Elemental crystals and their calculated longitudinal speed of sound, elastic constant C33, transverse speed of sound and maximum zone-centre phonon frequency without LO shift

For 14 elemental crystals the table gives longitudinal speed of sound, elastic constant C33, transverse speed of sound and maximum zone-centre phonon frequency without LO shift. The numbers were calculated with PET-OMat-S, run in UPET 0.3.1.

| crystal | structure | longitudinal speed of sound (km/s) | C33 (GPa) | transverse speed of sound (km/s) | max. phonon at Γ, no LO shift (cm⁻¹) |
|---|---|---|---|---|---|
| Tl | hcp | 1.7 | 36.6 | 0.48 | 72 |
| Au | P6_3/mmc | 2.8 | 146.5 | 0.74 | 135 |
| Se | P3_121 | 2.0 | 59.7 | 1.19 | 227 |
| Te | P3_121 | 2.6 | 48.9 | 1.39 | 134 |
| Ag | hcp | 3.5 | 138.6 | 1.57 | 158 |
| Gd | hcp | 2.7 | 62.9 | 1.64 | 85 |
| Y | hcp | 3.6 | 63.2 | 2.03 | 141 |
| Zr | hcp | 4.4 | 157.7 | 2.10 | 138 |
| Hf | hcp | 3.7 | 211.6 | 2.10 | 97 |
| Cu | hcp | 4.8 | 245.4 | 2.32 | 245 |
| Ir | hcp | 4.8 | 571.3 | 2.36 | 194 |
| Co | hcp | 5.5 | 320.6 | 3.21 | 264 |
| Mg | hcp | 5.7 | 56.5 | 3.32 | 245 |
| Fe | hcp | 6.5 | 398.9 | 3.78 | 294 |

Ir has the highest elastic constant C33 in the table, 571.3 GPa, while Tl has the lowest, 36.6 GPa. On the whole, the crystals with a higher longitudinal speed of sound are also the ones with a higher elastic constant C33. The trend fails for Mg and Au. Mg leads in longitudinal speed of sound, 5.7 km/s to 2.8 km/s, and yet its elastic constant C33 of 56.5 GPa is lower than the 146.5 GPa of Au.